This table covers 18 point defects in crystals that contain niobium. For each crystal it gives change in volume per atom and distance to the site's neighbours, as calculated with PBEsol in VASP.

<table>
<tr><th>crystal</th><th>crystal structure</th><th>defect</th><th>change in volume (%)</th><th>mean distance to neighbours (Å)</th></tr>
<tr><td>TaNbB2</td><td>Amm2</td><td>25% Cl</td><td>9.509</td><td>2.3923</td></tr>
<tr><td>TaNbV2O10</td><td>P4</td><td>Cl-doped, cell of 28 atoms</td><td>6.947</td><td>2.3771</td></tr>
<tr><td>KNb4O5F</td><td>P4/mmm</td><td>20% B</td><td>2.609</td><td>2.1140</td></tr>
<tr><td>TaNbN</td><td>Cm</td><td>16.7% Sn</td><td>2.229</td><td>2.4532</td></tr>
<tr><td>TaNbN2</td><td>Imm2</td><td>11.1% Zr</td><td>0.567</td><td>2.2677</td></tr>
<tr><td>Ta2Nb3N5</td><td>P-6m2</td><td>6.67% C</td><td>0.291</td><td>2.2163</td></tr>
<tr><td>NbN</td><td>NiAs type</td><td>5.56% Ta</td><td>0.020</td><td>2.1822</td></tr>
<tr><td>TiNbAlC</td><td>P-3m1</td><td>12.5% Zn</td><td>0.012</td><td>2.9641</td></tr>
<tr><td>BaSrNb2O6</td><td>Fm-3m</td><td>H-doped, cell of 30 atoms</td><td>-0.078</td><td>2.0242</td></tr>
<tr><td>NbSi2</td><td>P6_422</td><td>Ni-doped, cell of 27 atoms</td><td>-0.128</td><td>2.8055</td></tr>
<tr><td>TaNbP2</td><td>C2</td><td>11.1% Ti</td><td>-0.183</td><td>2.4971</td></tr>
<tr><td>TiNbH4</td><td>R-3m</td><td>Mo-doped, cell of 24 atoms</td><td>-0.204</td><td>1.8962</td></tr>
<tr><td>NbP</td><td>Fdd2</td><td>25% S, +0.75% biaxial strain in the (110) plane</td><td>-0.429</td><td>2.5269</td></tr>
<tr><td>TiNbAl6</td><td>C2/m</td><td>8.33% Zn</td><td>-0.512</td><td>2.7923</td></tr>
<tr><td>NbInC2</td><td>P6_3mc</td><td>N-doped, cell of 32 atoms</td><td>-0.551</td><td>2.1493</td></tr>
<tr><td>TiNbO4</td><td>Imm2</td><td>25% N</td><td>-1.426</td><td>1.9630</td></tr>
<tr><td>Nb3AsP2</td><td>Cm</td><td>25% C</td><td>-2.962</td><td>2.3853</td></tr>
<tr><td>TaNbAsP</td><td>Pc</td><td>25% O</td><td>-4.364</td><td>2.4183</td></tr>
</table>

At 2.9641 Å, TiNbAlC with 12.5% Zn has the largest distance to the site's neighbours in the table. At the other end stands Mo-doped TiNbH4, with 1.8962 Å. The distance to the site's neighbours does not follow the change in volume per atom in any clear way here. The 4 crystals that contain oxygen have a mean distance to the site's neighbours of 2.1196 Å. For the others the mean is 2.4248 Å.